Calculated transverse speed of sound, Young's modulus, density and elastic constant C11 of crystals with the zinc-blende structure

Using SevenNet with SevenNet-l3i5, we calculated the transverse speed of sound, Young's modulus, density and elastic constant C11 of 12 crystals with the zinc-blende structure. Here are the numbers.

<table>
<tr><th>crystal</th><th>transverse speed of sound (km/s)</th><th>Young's modulus (GPa)</th><th>density (g/cm³)</th><th>C11 (GPa)</th></tr>
<tr><td>SnC</td><td>3.2</td><td>169</td><td>6.6</td><td>182.50</td></tr>
<tr><td>CdO</td><td>1.8</td><td>56</td><td>6.2</td><td>112.01</td></tr>
<tr><td>GeSn</td><td>1.7</td><td>43</td><td>5.5</td><td>73.63</td></tr>
<tr><td>GaSb</td><td>1.8</td><td>41</td><td>5.4</td><td>41.30</td></tr>
<tr><td>InAs</td><td>2.0</td><td>56</td><td>5.3</td><td>70.74</td></tr>
<tr><td>GaAs</td><td>2.4</td><td>76</td><td>5.0</td><td>88.62</td></tr>
<tr><td>CdS</td><td>1.8</td><td>42</td><td>4.6</td><td>65.21</td></tr>
<tr><td>BeSe</td><td>3.2</td><td>108</td><td>4.2</td><td>117.64</td></tr>
<tr><td>SiGe</td><td>3.2</td><td>102</td><td>3.8</td><td>122.70</td></tr>
<tr><td>AlAs</td><td>2.9</td><td>81</td><td>3.6</td><td>92.50</td></tr>
<tr><td>AlN</td><td>5.9</td><td>285</td><td>3.2</td><td>285.55</td></tr>
<tr><td>SiC</td><td>6.3</td><td>309</td><td>3.2</td><td>296.20</td></tr>
</table>

Broadly speaking, the crystals whose elastic constant C11 is higher are also the ones whose Young's modulus is higher. The trend does not hold for CdO and GaAs. The elastic constant C11 is 112.01 GPa for CdO and 88.62 GPa for GaAs, while the Young's modulus is 56 GPa for CdO, which is lower than the 76 GPa of GaAs. For the series AlAs 81 GPa, GaAs 76 GPa, InAs 56 GPa, replacing the element with the next one down the group lowers the Young's modulus every time.